Using PBE+D3(BJ) calculations run in Quantum ESPRESSO, the ionisation energy, electron affinity and minimum direct gap were determined for 8 single layers that contain oxygen. The results are shown below.

```
crystal    ionisation energy (eV)  electron affinity (eV)  minimum direct gap (eV)
H3OF                        8.851                   1.736                      7.1
LiBrO4                      8.260                   5.057                      3.4
AgSO3F                      6.807                   4.458                      2.3
Si3As2O9                    6.795                   1.499                      5.3
LiPH2O2                     6.303                   0.910                      5.4
Na2SnH6O6                   5.973                   2.071                      3.9
AlHO2                       5.685                   1.406                      4.3
CdPb3O4                     4.057                   2.567                      1.8
```

At 7.1 eV, the minimum direct gap of H3OF is largest among these crystals, and at 1.8 eV, that of CdPb3O4 is smallest. The electron affinity and the minimum direct gap broadly move in opposite directions. Where the electron affinity is larger, the minimum direct gap is usually smaller. Comparing H3OF with AlHO2 shows a departure from the tendency: H3OF has the larger electron affinity (1.736 eV versus 1.406 eV) but the larger minimum direct gap (7.1 eV versus 4.3 eV). Separating the table into the 4 crystals that contain hydrogen and the rest gives mean values of the minimum direct gap of 5.2 eV and 3.2 eV respectively.